Each row of the table is one of 9 crystals that contain chromium. The columns give the shear modulus and longitudinal speed of sound. These are results of PET-OMat-S calculations in UPET 0.3.1.

| crystal | structure | shear modulus (GPa) | longitudinal speed of sound (km/s) |
|---|---|---|---|
| Li2CrTe2 | P-4m2 | 6.68 | 2.78 |
| TaNb2Cr3N6 | P31m | 38.83 | 5.96 |
| NbCrMo | Imma | 48.58 | 5.71 |
| CrPd4 | I4/m | 57.42 | 4.43 |
| Cr2Co2SiGe | P-6m2 | 72.33 | 6.19 |
| MnCr5 | Cmmm | 113.33 | 6.62 |
| Cr3Re | P4/mmm | 123.56 | 6.07 |
| CrN | I4/mmm | 135.20 | 7.78 |
| Zr2Nb2CrC5 | R-3m | 163.79 | 8.17 |

As a rule, a higher longitudinal speed of sound goes with a higher shear modulus in this table. Not every pair follows the trend. For TaNb2Cr3N6, the longitudinal speed of sound is 5.96 km/s and the shear modulus is 38.83 GPa. For CrPd4, they are 4.43 km/s and 57.42 GPa. So TaNb2Cr3N6 has the higher longitudinal speed of sound but the lower shear modulus. Zr2Nb2CrC5 has the highest shear modulus, with 163.79 GPa. Li2CrTe2 has the lowest, with 6.68 GPa. The longitudinal speed of sound of TaNb2Cr3N6 is 5.96 km/s, close to the 6.07 km/s of Cr3Re. Yet the shear modulus of TaNb2Cr3N6 is 38.83 GPa, while that of Cr3Re is 123.56 GPa.